**Formation energies for a set of crystals of space group C2/m that contain silicon**

In this exercise we work with 10 crystals of space group C2/m that contain silicon, whose formation energies were computed at the PBEsol level in CP2K 2026.2. Only the mean atomic mass was obtained without calculation, simply from the formula.

| crystal | mean atomic mass (u) | formation energy (eV/atom) |
|---|---|---|
| TaW2Si6 | 79.7 | -0.416 |
| VW2Si6 | 65.2 | -0.428 |
| Ir3RuSi8 | 75.2 | -0.477 |
| HfSi3O8 | 32.6 | -2.868 |
| WMo2Si2Ge4 | 80.3 | -0.244 |
| NbW2Si6 | 69.9 | -0.440 |
| CaTiMn4Si4 | 42.0 | -0.428 |
| CaZrMn4Si4 | 46.3 | -0.537 |
| Co3RuSi8 | 41.9 | -0.441 |
| Ni3RuSi8 | 41.8 | -0.454 |

Mean atomic mass and formation energy tend to move together here, a higher mean atomic mass mostly coming with a higher formation energy. Compare Ir3RuSi8 with CaTiMn4Si4. With 75.2 u against 42.0 u, Ir3RuSi8 has the higher mean atomic mass, and still its formation energy is lower: -0.477 eV/atom against -0.428 eV/atom.